# A table of gap between filled and empty levels and maximum atomic spin moment for point defects in crystals that contain hafnium

The table lists the calculated gap between filled and empty levels and maximum atomic spin moment of 10 point defects in crystals that contain hafnium, obtained at the r2SCAN level with the unnamed plane-wave code. Before these calculations, the crystal structures had been relaxed with PBEsol.

| crystal | crystal structure | defect | gap between filled and empty levels (eV) | max. spin moment of an atom (μB) |
|---|---|---|---|---|
| Ba2ZrHfO6 | P4/mmm | F interstitial, cell of 31 atoms | 0.5 | 0.625 |
| Zr2HfSnS2O6 | Fmm2 | Cu-doped, cell of 24 atoms | 0.9 | 0.605 |
| Zr2HfGeO8 | Pm | Nb-doped, cell of 24 atoms | 0.4 | 0.359 |
| ZrHfTiGeO8 | I-4 | Nb-doped, cell of 48 atoms | 0.7 | 0.542 |
| HfO2 | Pca2_1 | Nb-doped, cell of 24 atoms | 0.5 | 0.464 |
| ZrHfGe2O8 | I-4 | Al-doped, cell of 24 atoms | 0.0 | 0.117 |
| HfTiO4 | P2_1/m | N-doped, cell of 48 atoms | 1.4 | 0.543 |
| ZrHf3O8 | Pmm2 | Bi-doped, cell of 24 atoms | 0.3 | 0.136 |
| Hf2TiVO8 | Pm | Cl-doped, cell of 24 atoms | 0.8 | 1.243 |
| MgHfTiO5 | Amm2 | V-doped, cell of 48 atoms | 1.2 | 0.713 |

Among these crystals, Cl-doped Hf2TiVO8 had the largest maximum atomic spin moment, at 1.243 μB, and Al-doped ZrHfGe2O8 the smallest, at 0.117 μB. Crystals with a larger gap between filled and empty levels mostly had a larger maximum atomic spin moment as well. One exception was N-doped HfTiO4 compared with Cl-doped Hf2TiVO8. Its gap between filled and empty levels was larger, at 1.4 eV versus 0.8 eV, but its maximum atomic spin moment, at 0.543 μB, was smaller than the 1.243 μB of Cl-doped Hf2TiVO8. The 4 crystals that contain titanium had a mean maximum atomic spin moment of 0.760 μB, the rest one of 0.384 μB.